## Point defects in crystals that contain aluminium compared by maximum shift of a host atom, maximum gap near the Fermi level and outward shift of the neighbours

For 11 point defects in crystals that contain aluminium we computed the maximum shift of a host atom, maximum gap near the Fermi level and outward shift of the neighbours at the PBEsol level in VASP 6.6.1. The results are given in the following table.

| crystal | crystal structure | defect | max. shift of a host atom (Å) | max. gap near the Fermi level (eV) | mean outward shift of neighbours (Å) |
|---|---|---|---|---|---|
| ZnAl4CdO8 | Cm | O vacancy (site 2 of 8), cell of 27 atoms | 0.522 | 0.93 | 0.3 |
| Al4GaSb2As3 | Imm2 | As-on-Al antisite (next to 2 As and 2 Sb), cell of 30 atoms | 0.214 | 0.42 | 0.1 |
| AlAs | zinc blende | Al-on-As antisite, cell of 54 atoms | 0.090 | 0.34 | 0.1 |
| AlGa4InP6 | Cm | Ga-on-P antisite (site 2 of 6), cell of 24 atoms | 0.164 | 0.37 | 0.1 |
| LiAlH4 | I4_1/a | Al-on-Li antisite, cell of 60 atoms | 0.193 | 2.22 | 0.0 |
| LaAl2BiO6 | I-42m | La-on-Bi antisite, cell of 40 atoms | 0.034 | 3.27 | 0.0 |
| Sc2AlInN4 | R-3m | Sc-on-In antisite, cell of 32 atoms | 0.044 | 1.09 | 0.0 |
| Al4SbAs2P | Pmm2 | P-on-Sb antisite, cell of 32 atoms | 0.210 | 0.87 | -0.2 |
| Al5GaP6 | P31m | P vacancy (site 1 of 3), cell of 35 atoms | 0.301 | 0.82 | -0.2 |
| Al2In3SbP4 | Cm | In vacancy (next to 4 P), cell of 29 atoms | 0.318 | 0.52 | -0.2 |
| InAlSb2 | Cm | In vacancy (site 2 of 3), cell of 35 atoms | 0.502 | 0.39 | -0.4 |

In this table there is no clear relation between the maximum shift of a host atom and the maximum gap near the Fermi level.